# Table of mean nearest-neighbour distance, elastic constant C33 and elastic constant C12 for crystals of space group P-4m2

The mean nearest-neighbour distance, elastic constant C33 and elastic constant C12 in this table belong to 12 crystals of space group P-4m2 and result from calculations with PBE in CP2K 2026.2. Keep in mind that the calculations say nothing about whether each crystal can actually be made, and some exist only on paper.

| crystal | mean nearest-neighbour distance (Å) | C33 (GPa) | C12 (GPa) |
|---|---|---|---|
| HfSiC2 | 2.00 | 286.2 | 61.27 |
| Al2GaInN4 | 1.96 | 234.9 | 50.39 |
| Co2NCl | 1.95 | 222.6 | 25.12 |
| HfGeO4 | 1.96 | 178.5 | 248.73 |
| ScInN2 | 2.13 | 155.4 | 65.97 |
| TiSiGe2 | 2.47 | 110.3 | 40.78 |
| Zn2SeS | 2.40 | 88.3 | 28.76 |
| GaInAs2 | 2.56 | 84.1 | 23.65 |
| RbScZnN2 | 2.32 | 83.2 | 57.42 |
| Cd2TeSe | 2.76 | 50.1 | 23.43 |
| RbCaInP2 | 2.91 | 35.4 | 17.43 |
| Pb2TeSe | 3.04 | 29.3 | 33.07 |

Of all entries, Pb2TeSe shows the largest mean nearest-neighbour distance (3.04 Å) and Co2NCl the smallest (1.95 Å). Sort the table by mean nearest-neighbour distance, and the elastic constant C33 mostly decreases along it. The tendency breaks for HfSiC2 and Co2NCl. With 2.00 Å against 1.95 Å, the mean nearest-neighbour distance of HfSiC2 is larger, yet its elastic constant C33 (286.2 GPa) is higher than that of Co2NCl (222.6 GPa). You find a further exception in TiSiGe2 and RbScZnN2. Although TiSiGe2 has the larger mean nearest-neighbour distance, 2.47 Å compared with 2.32 Å for RbScZnN2, its elastic constant C33 of 110.3 GPa is higher than the 83.2 GPa of RbScZnN2.